Calculations with r2SCAN+D3(BJ), run in the unnamed code, supply the effective electron mass and lattice parameter a of the 9 crystals of space group I-4 in the table.

\begin{tabular}{lrr}
\hline
crystal & electron mass (mₑ) & a (Å) \\
\hline
LiIn2AgTe4 & 0.15 & 6.4555 \\
LiIn2AgSe4 & 0.16 & 6.0343 \\
AlGaCu2Te4 & 0.23 & 6.0013 \\
CaMgAlAgS4 & 0.28 & 5.9161 \\
LiIn2AgS4 & 0.23 & 5.7660 \\
ScNbS4 & 1.47 & 5.5382 \\
NbInS4 & 0.57 & 5.5156 \\
Zr2SiGeO8 & 2.38 & 4.7977 \\
LiGeBO4 & 0.58 & 4.4761 \\
\hline
\end{tabular}

The lattice parameter a ranges from 4.4761 Å for LiGeBO4 to 6.4555 Å for LiIn2AgTe4. The table shows a tendency for the lattice parameter a to decrease as the effective electron mass increases. Compare CaMgAlAgS4 with LiIn2AgS4: the effective electron mass of CaMgAlAgS4, 0.28 mₑ, exceeds that of LiIn2AgS4, 0.23 mₑ, yet the lattice parameter a of CaMgAlAgS4, 5.9161 Å, is larger than the 5.7660 Å of LiIn2AgS4. Of the crystals in the table, 4 contain silver. Their mean lattice parameter a is 6.0430 Å, against 5.2658 Å for the remainder. The calculations say nothing about whether each of these crystals can be made, and some remain purely on paper.